This table collects the mean nearest-neighbour distance and formation energy of 14 crystals with the cubic perovskite structure. Each value was calculated in Quantum ESPRESSO 7.5 with PBEsol.

```
crystal,mean nearest-neighbour distance (Å),formation energy (eV/atom)
BaAgF3,2.4303,-2.325
CsPbCl3,3.0377,-1.559
RbPbBr3,3.1675,-1.352
ScInO3,2.1667,-1.848
VPbS3,2.4884,-0.512
ZrCdO3,2.2145,-2.172
LiPbF3,2.0863,-2.560
BaRuO3,2.1553,-1.851
LaFeO3,2.0610,-2.488
BaCuF3,2.2714,-2.501
LiWO3,2.0931,-2.105
VPbSe3,2.6256,-0.275
LaAlO3,2.0441,-3.417
TiGeO3,2.0784,-2.082
```

Crystals with a larger mean nearest-neighbour distance tend to have a higher formation energy as well. The comparison of BaCuF3 with TiGeO3 departs from the trend: the mean nearest-neighbour distance is 2.2714 Å for BaCuF3 and 2.0784 Å for TiGeO3, but the formation energy is -2.501 eV/atom and -2.082 eV/atom, so BaCuF3 has the lower value. BaAgF3 and BaRuO3 form a further exception: the larger mean nearest-neighbour distance belongs to BaAgF3 (2.4303 Å compared with 2.1553 Å), yet its formation energy is lower (-2.325 eV/atom compared with -1.851 eV/atom).